Crystals that contain germanium: density, mean nearest-neighbour distance and formation energy

For 9 crystals that contain germanium, the density, mean nearest-neighbour distance and formation energy were calculated with PET-MAD-S 1.6 using UPET, and the results are given below. Unlike the other columns, the mean atomic mass was obtained from the formula alone.

```
crystal  structure  density (g/cm³)  mean nearest-neighbour distance (Å)  mean atomic mass (u)  formation energy (eV/atom)
Pd2SiGe     P4/mmm              8.6                                 2.63                  78.4                       -0.24
Ge2Pb3C         Cm              7.9                                 2.49                 129.8                        0.72
Ge3As4      P6_3/m              4.5                                 2.47                  73.9                        0.23
Si2Ge           Pm              3.5                                 2.38                  42.9                        0.39
Si2Ge         P3m1              3.4                                 2.38                  42.9                        0.00
GeSn3C2     Cmc2_1              6.4                                 2.27                  75.5                        0.65
Ge7SnC4         Cm              5.9                                 2.01                  56.3                        0.64
GeSnF4      C222_1              4.3                                 1.98                  44.6                       -2.30
GeC5          P3m1              4.8                                 1.59                  22.1                        0.76
```

At 2.63 Å, Pd2SiGe showed the largest mean nearest-neighbour distance of the table. GeC5 showed the smallest mean nearest-neighbour distance, at 1.59 Å. A larger mean nearest-neighbour distance generally went together with a higher mean atomic mass.

Si2Ge (Pm) was an exception when compared with Ge7SnC4. Its mean nearest-neighbour distance was larger, 2.38 Å against 2.01 Å, and yet its mean atomic mass was lower, 42.9 u against 56.3 u. A similar mean nearest-neighbour distance did not mean a similar mean atomic mass: Ge2Pb3C and Ge3As4 had 2.49 Å and 2.47 Å, yet 129.8 u and 73.9 u.